# Change in volume per atom, substitution energy and distance to the site's neighbours of palladium-doped crystals that contain iridium

The change in volume per atom, substitution energy and distance to the site's neighbours shown here were calculated for 7 palladium-doped crystals that contain iridium with UPET at the PET-OMat-S level.

| crystal | crystal structure | defect | change in volume (%) | substitution energy (eV) | mean distance to neighbours (Å) |
|---|---|---|---|---|---|
| Ba2CaIrO6 | Fm-3m | Pd-doped, cell of 40 atoms | 0.0 | 2.407 | 2.008 |
| LaIrSi3 | I4mm | Pd-doped, cell of 25 atoms | 0.2 | 0.661 | 2.443 |
| Al4CoCu2Ir | Cmm2 | Pd-doped, cell of 32 atoms | 0.8 | -0.912 | 2.695 |
| Al4Co2NiIr | P4/mmm | Pd-doped, cell of 32 atoms | 1.4 | -0.253 | 2.716 |
| HfTiIr2Si4 | Pm | Pd-doped, cell of 32 atoms | 0.5 | -0.102 | 2.719 |
| Ir | fcc | Pd-doped, cell of 27 atoms | 0.2 | 0.423 | 2.762 |
| Nb3Ir | Pm-3n | Pd-doped, cell of 32 atoms | 0.2 | 1.173 | 2.916 |

- A higher substitution energy tends to come with a smaller change in volume per atom.
- Compare Pd-doped Al4Co2NiIr and Pd-doped Al4CoCu2Ir. With -0.253 eV, the substitution energy of Pd-doped Al4Co2NiIr is higher than the -0.912 eV of Pd-doped Al4CoCu2Ir, yet its change in volume per atom, 1.4 %, is larger than 0.8 %.
- The highest substitution energy belongs to Pd-doped Ba2CaIrO6 with 2.407 eV, the lowest substitution energy to Pd-doped Al4CoCu2Ir with -0.912 eV.

The defects are neutral, and their energies are for atoms exchanged with the pure elements.